# Crystals of space group P2/m that contain copper: maximum zone-centre phonon frequency without LO shift, Young's modulus and transverse speed of sound

For 11 crystals of space group P2/m that contain copper, the table gives the maximum zone-centre phonon frequency without LO shift, Young's modulus and transverse speed of sound as calculated with SevenNet-0 in SevenNet.

| crystal | max. phonon at Γ, no LO shift (cm⁻¹) | Young's modulus (GPa) | transverse speed of sound (km/s) |
|---|---|---|---|
| Al3Co2CuRu2 | 346.8 | 160.3 | 2.82 |
| Mn3Al6NiCu2 | 345.9 | 111.4 | 2.76 |
| Cu5Pt3 | 236.2 | 158.2 | 2.05 |
| Cu3Ag3Au2Sn4 | 178.1 | 24.0 | 0.92 |
| Co3Cu5 | 246.5 | 127.2 | 2.28 |
| CoCu | 249.6 | 129.2 | 2.30 |
| ScInCu2O4 | 664.1 | 88.6 | 2.45 |
| Al5CoCu3 | 390.9 | 73.6 | 2.43 |
| Al3Cu5 | 326.3 | 93.1 | 2.28 |
| Co3Ni4Cu | 283.9 | 172.9 | 2.68 |
| Cu2AgPt | 222.7 | 117.3 | 1.87 |

A higher maximum zone-centre phonon frequency without LO shift mostly goes with a higher transverse speed of sound in this table. The tendency does not hold for ScInCu2O4 and Al3Co2CuRu2: ScInCu2O4 has the higher maximum zone-centre phonon frequency without LO shift, 664.1 cm⁻¹ against 346.8 cm⁻¹, but a lower transverse speed of sound, 2.45 km/s against 2.82 km/s. Compare Al5CoCu3 and Mn3Al6NiCu2 as well. The maximum zone-centre phonon frequency without LO shift of Al5CoCu3 (390.9 cm⁻¹) is higher than that of Mn3Al6NiCu2 (345.9 cm⁻¹), while the transverse speed of sound of Al5CoCu3 is lower, with 2.43 km/s against 2.76 km/s. ScInCu2O4 has the highest maximum zone-centre phonon frequency without LO shift in the table, 664.1 cm⁻¹, and Cu3Ag3Au2Sn4 the lowest, 178.1 cm⁻¹.